# Data for crystals of two elements: Poisson's ratio, density of states near the Fermi level, Fermi velocity and elastic constant C13

The 7 crystals of two elements below are listed with their Poisson's ratio, density of states near the Fermi level, Fermi velocity and elastic constant C13, computed by WC in SIESTA 5.4.2.

| crystal | structure | Poisson's ratio | DOS within 0.2 eV of the Fermi level (states/eV per atom) | mean Fermi velocity (×10⁵ m/s) | C13 (GPa) |
|---|---|---|---|---|---|
| Al2In | CdI2 type | 0.4432 | 0.4 | 13.179 | 41 |
| TiCu3 | Fm-3m | 0.3525 | 0.7 | 3.329 | 159 |
| MgCu2 | P6/mmm | 0.3071 | 0.3 | 10.522 | 51 |
| GeSn | P-3m1 | 0.3050 | 0.2 | 4.155 | 30 |
| Li2Ag | P6/mmm | 0.3046 | 0.4 | 8.120 | 21 |
| SrSi2 | CdI2 type | 0.2494 | 0.2 | 6.282 | 32 |
| Li2Zn | P6/mmm | 0.2355 | 0.4 | 8.489 | 7 |

Crystals with a higher elastic constant C13 tend to have a higher Poisson's ratio. An exception is TiCu3: its elastic constant C13 is higher than that of Al2In (159 GPa against 41 GPa), yet its Poisson's ratio is lower (0.3525 against 0.4432). Extremes of Poisson's ratio: maximum 0.4432 (Al2In), minimum 0.2355 (Li2Zn).